The table below lists the volume per atom and maximum atomic spin moment of 9 crystals of space group Pmn2_1, calculated with PBE+U in VASP. The mean atomic mass requires no calculation, since it is determined by the formula alone.

| crystal | mean atomic mass (u) | volume per atom (Å³) | max. spin moment of an atom (μB) |
|---|---|---|---|
| NaV2O5 | 25.61 | 13.4 | 1.01 |
| LiV2O5 | 23.60 | 12.8 | 1.02 |
| NaVCrO5 | 25.74 | 13.3 | 1.19 |
| CrAg5O4 | 65.53 | 15.6 | 2.03 |
| KTaCr3O9 | 37.14 | 12.8 | 2.42 |
| Li2VGeO4 | 25.18 | 11.3 | 2.70 |
| BaV2FeO7 | 37.00 | 15.4 | 4.14 |
| MnCu2SnO4 | 45.59 | 13.6 | 4.55 |
| EuMn2Fe2Ge2 | 74.11 | 15.8 | 6.68 |

Crystals with a higher mean atomic mass tend to have a larger volume per atom as well. The trend does not hold for KTaCr3O9 and NaV2O5. Although the mean atomic mass of KTaCr3O9 is higher, at 37.14 u compared with 25.61 u, its volume per atom is smaller: 12.8 Å³ against 13.4 Å³.